Computed formation energies of crystals of four elements

Listed below are the formation energies of 12 crystals of four elements. The values were calculated with VASP at the PBE level. The values of the mean atomic mass are derived from the composition alone and are not results of the calculations.

| crystal | structure | mean atomic mass (u) | formation energy (eV/atom) |
|---|---|---|---|
| Zn3TeSeS | P3m1 | 72.5 | −0.60 |
| Mg2Mn6Pt4Si | Fd-3m | 91.3 | −0.14 |
| Ti2TaNbO8 | Immm | 41.5 | −2.84 |
| ZrHfCr3N5 | Imm2 | 49.6 | −0.93 |
| Li2HfWO6 | C2 | 47.2 | −2.57 |
| Sr4RuMoO8 | Cmmm | 48.2 | −2.38 |
| NiPtIr3Si5 | P4mm | 97.1 | −0.27 |
| ZrHfAlN3 | P3m1 | 56.5 | −1.46 |
| YCd4SbS4 | P4/mmm | 78.9 | −0.62 |
| CaCd2Ag4Sn | R-3m | 101.9 | −0.12 |
| SrCaHf2O6 | Pmm2 | 58.1 | −3.34 |
| ZnCdSn2O4 | Pm | 59.9 | −1.16 |

A higher mean atomic mass is generally accompanied by a higher formation energy, although the trend is not strict. An exception is provided by SrCaHf2O6 and Sr4RuMoO8: SrCaHf2O6 has the higher mean atomic mass (58.1 u against 48.2 u), yet its formation energy is lower (−3.34 eV/atom against −2.38 eV/atom).